## Table: ionisation energy and band gap of films with (100) faces that contain oxygen

I've put the ionisation energy and band gap of 7 films with (100) faces that contain oxygen into the table below. The figures come from revTPSS calculations run in VASP. Bear in mind that the structures were relaxed with a different method, r2SCAN, before these runs.

```
crystal      crystal structure    film  ionisation energy (eV)  band gap (eV)
SnO2(100)               rutile  12.1 Å                    8.03          1.686
GeSnO4(100)            P-42_1m   9.2 Å                    7.95          1.879
ZrO2(100)             P4_2/nmc   3.6 Å                    6.11          3.698
YOF(100)                P4/nmm   9.5 Å                    4.81          3.814
Al2O3(100)                C2/m  11.5 Å                    6.89          4.633
HfSiO4(100)            P-42_1m   9.0 Å                    7.37          4.752
SiO2(100)               rutile   6.3 Å                    8.76          4.991
```

Comparing ionisation energy with band gap across these crystals, I find no recognisable pattern. Of all the crystals here, SiO2(100) has the highest ionisation energy (8.76 eV) and YOF(100) the lowest (4.81 eV).